### Band gap, electron affinity and ionisation energy of films that contain fluorine: calculated values

This table collects band gap, electron affinity and ionisation energy for 7 films that contain fluorine, all obtained from PBEsol calculations in CP2K. Structural relaxation was done separately, with r2SCAN, prior to these calculations.

| crystal | crystal structure | film | band gap (eV) | electron affinity (eV) | ionisation energy (eV) |
|---|---|---|---|---|---|
| SrF2(111) | fluorite | 6.6 Å | 6.5 | 1.285 | 7.78 |
| BaClF(100) | P4/nmm | 10.9 Å | 5.0 | 1.082 | 6.05 |
| CsKF2(110) | P4/mmm | 8.6 Å | 4.5 | 0.679 | 5.23 |
| RbSrCO3F(11-20) | P-6m2 | 5.3 Å | 3.5 | 1.544 | 5.07 |
| BaCdAsF(100) | P4/nmm | 6.6 Å | 0.7 | 2.833 | 3.51 |
| BaCdSbF(100) | P4/nmm | 6.8 Å | 0.4 | 2.770 | 3.17 |
| Ca2SF2(10-11) | P-3m1 | 9.0 Å | 1.2 | 1.039 | 2.28 |

The band gap and the ionisation energy tend to rise together. Where the band gap is larger, the ionisation energy is mostly higher. Ca2SF2(10-11) departs from the tendency relative to BaCdAsF(100): a larger band gap (1.2 eV against 0.7 eV) with a lower ionisation energy (2.28 eV against 3.51 eV). The ionisation energy is highest for SrF2(111), at 7.78 eV, and lowest for Ca2SF2(10-11), at 2.28 eV.